MACE 0.3.16 was used to calculate formation energy and volume per atom at the MACE-MPA-0 level for 12 crystals of space group Pmm2 that contain molybdenum, and the table reports the values obtained.

| crystal | formation energy (eV/atom) | volume per atom (Å³) |
|---|---|---|
| NbMoN2 | -0.677 | 10.465 |
| TiMoSnC | 0.680 | 17.320 |
| AgPtMo2 | 0.122 | 15.814 |
| TaMoN2 | -0.695 | 10.480 |
| Nb7MoN8 | -0.961 | 10.890 |
| Zr3Ti4MoSi8 | -0.496 | 15.910 |
| Ti3V2MoN6 | -1.269 | 9.350 |
| TiMoN2 | -0.938 | 9.824 |
| TiNbVMoSi4 | -0.307 | 14.544 |
| TaMoCN | -0.446 | 10.659 |
| NbMoSiC | -0.075 | 13.328 |
| VMoN2 | -0.675 | 9.385 |

Volume per atom ranges from 9.350 Å³ for Ti3V2MoN6 to 17.320 Å³ for TiMoSnC. Crystals with a larger volume per atom mostly have a higher formation energy as well. Nb7MoN8 and VMoN2 deviate from this tendency. Nb7MoN8 has the larger volume per atom of the two (10.890 Å³ against 9.385 Å³), yet its formation energy is lower than that of VMoN2 (-0.961 eV/atom against -0.675 eV/atom). Another exception occurs for Zr3Ti4MoSi8 relative to NbMoSiC. Volume per atom: 15.910 Å³ for Zr3Ti4MoSi8, 13.328 Å³ for NbMoSiC, so the volume per atom of Zr3Ti4MoSi8 is larger. Formation energy: -0.496 eV/atom for Zr3Ti4MoSi8, -0.075 eV/atom for NbMoSiC, so the formation energy of Zr3Ti4MoSi8 is lower. For VMoN2 9.385 Å³, NbMoN2 10.465 Å³, TaMoN2 10.480 Å³, which differ only in one element taken from successive periods of the same group, each step down the group raises the volume per atom. For the subset of 7 crystals that contain nitrogen, the average volume per atom is 10.150 Å³. The complementary subset averages 15.383 Å³. It cannot be concluded from these calculations that all of these crystals can be made. Some exist only on paper.